**Calculated lattice parameter c, maximum zone-centre phonon frequency without LO shift and minimum optical phonon frequency of crystals of space group I-4 that contain tellurium**

This section treats 7 crystals of space group I-4 that contain tellurium. The table gives their lattice parameter c, maximum zone-centre phonon frequency without LO shift and minimum optical phonon frequency, each computed with PET-OMAD-S in UPET.

```
crystal       c (Å)  max. phonon at Γ, no LO shift (cm⁻¹)  min. optical phonon at Γ (cm⁻¹)
Tl2CdTe4    12.6532                                 152.8                               39
In2HgTe4    12.3602                                 172.9                               37
In2CdTe4    12.4082                                 173.6                               46
ZnAg2GeTe4  12.1017                                 211.2                               29
Ga2HgTe4    11.8067                                 216.0                               41
Al2HgTe4    11.7870                                 330.4                               40
Li2CdSiTe4  11.9273                                 355.3                               39
```

The lattice parameter c and the maximum zone-centre phonon frequency without LO shift largely run against each other: where the lattice parameter c is larger, the maximum zone-centre phonon frequency without LO shift is usually lower. In2CdTe4 and In2HgTe4 depart from the trend. With a lattice parameter c of 12.4082 Å, In2CdTe4 exceeds In2HgTe4 (12.3602 Å), yet the maximum zone-centre phonon frequency without LO shift of In2CdTe4, 173.6 cm⁻¹, is higher than that of In2HgTe4, 172.9 cm⁻¹.